The table lists the distance to the site's neighbours, maximum gap near the Fermi level and change in volume per atom of 12 mercury-doped crystals, as calculated with PBEsol in the unnamed code.

```
crystal      crystal structure                      defect  mean distance to neighbours (Å)  max. gap near the Fermi level (eV)  change in volume (%)
NbAlO4                    Pbcn  Hg-doped, cell of 48 atoms                           2.1885                                2.13                 2.841
AlGa3O6                     R3  Hg-doped, cell of 40 atoms                           2.2312                                2.19                 2.559
ZnS                     P6_3mc  Hg-doped, cell of 48 atoms                           2.4896                                1.87                 1.171
In2Si2O7                  C2/m  Hg-doped, cell of 33 atoms                           2.3089                                2.26                 1.101
Al5In3P8                    Cm  Hg-doped, cell of 32 atoms                           2.5151                                1.13                 1.018
AlGa3SbAsP2               Aem2  Hg-doped, cell of 32 atoms                           2.5298                                0.39                 0.916
AlAgTe2                  I-42d  Hg-doped, cell of 32 atoms                           2.7896                                0.96                 0.888
Al3Sb2P                   Imm2  Hg-doped, cell of 30 atoms                           2.6641                                0.89                 0.834
Al6SbAs5                  P3m1  Hg-doped, cell of 48 atoms                           2.5967                                0.70                 0.583
Al4As3P                   Amm2  Hg-doped, cell of 64 atoms                           2.5658                                1.13                 0.539
CdTe                  wurtzite  Hg-doped, cell of 36 atoms                           2.8187                                0.59                 0.052
AlGa2In3P6                P31m  Hg-doped, cell of 36 atoms                           2.4955                                0.87                -0.432
```

The table shows a tendency for the maximum gap near the Fermi level to be smaller in crystals whose distance to the site's neighbours is larger. One exception concerns Hg-doped AlAgTe2 and Hg-doped AlGa3SbAsP2. The distance to the site's neighbours is larger for Hg-doped AlAgTe2 (2.7896 Å) than for Hg-doped AlGa3SbAsP2 (2.5298 Å), while the maximum gap near the Fermi level of Hg-doped AlAgTe2, at 0.96 eV, is larger than that of Hg-doped AlGa3SbAsP2, at 0.39 eV. Separating the 3 crystals that contain oxygen from the rest gives a mean maximum gap near the Fermi level of 2.19 eV for the former and 0.95 eV for the latter. Although the distance to the site's neighbours of Hg-doped ZnS (2.4896 Å) is close to that of Hg-doped AlGa2In3P6 (2.4955 Å), their maximum gap near the Fermi level differs clearly: 1.87 eV against 0.87 eV. Among these crystals, the maximum gap near the Fermi level of Hg-doped In2Si2O7 is the largest, at 2.26 eV. That of Hg-doped AlGa3SbAsP2 is the smallest, at 0.39 eV.